Using VASP with r2SCAN+D3(BJ), we computed distance to the site's neighbours, substitution energy and density of states near the Fermi level for 7 point defects in crystals that contain tellurium. The values follow.

| crystal | crystal structure | defect | mean distance to neighbours (Å) | substitution energy (eV) | DOS within 0.4 eV of the Fermi level (states/eV per atom) |
|---|---|---|---|---|---|
| PtTe2 | CdI2 type | As-doped, cell of 27 atoms | 2.5721 | 0.24 | 0.31 |
| TiTe2 | CdI2 type | Ta-doped, cell of 27 atoms | 2.7842 | 1.33 | 0.48 |
| TiSnTe2S2 | P3m1 | Cl-doped, cell of 24 atoms | 2.8206 | -0.04 | 0.45 |
| HfTaTe4 | P-3m1 | Zr-doped, cell of 24 atoms | 2.8728 | -0.22 | 0.42 |
| NbTe2 | C2/m | In-doped, cell of 27 atoms | 2.9421 | 2.38 | 0.45 |
| TiPtTe2Se2 | P-3m1 | Bi-doped, cell of 24 atoms | 2.9436 | 2.17 | 0.55 |
| Zr3Te2 | I4/mmm | I-doped, cell of 25 atoms | 3.0029 | 0.41 | 0.57 |

Values of distance to the site's neighbours run from 2.5721 Å (As-doped PtTe2) up to 3.0029 Å (I-doped Zr3Te2). Broadly, a crystal with a higher density of states near the Fermi level also has a larger distance to the site's neighbours. This does not hold for Ta-doped TiTe2 and Zr-doped HfTaTe4. Although Ta-doped TiTe2 has the higher density of states near the Fermi level (0.48 states/eV per atom against 0.42 states/eV per atom), its distance to the site's neighbours of 2.7842 Å is smaller than the 2.8728 Å of Zr-doped HfTaTe4.

Defect energies are for neutral defects, with atoms exchanged with the pure elements.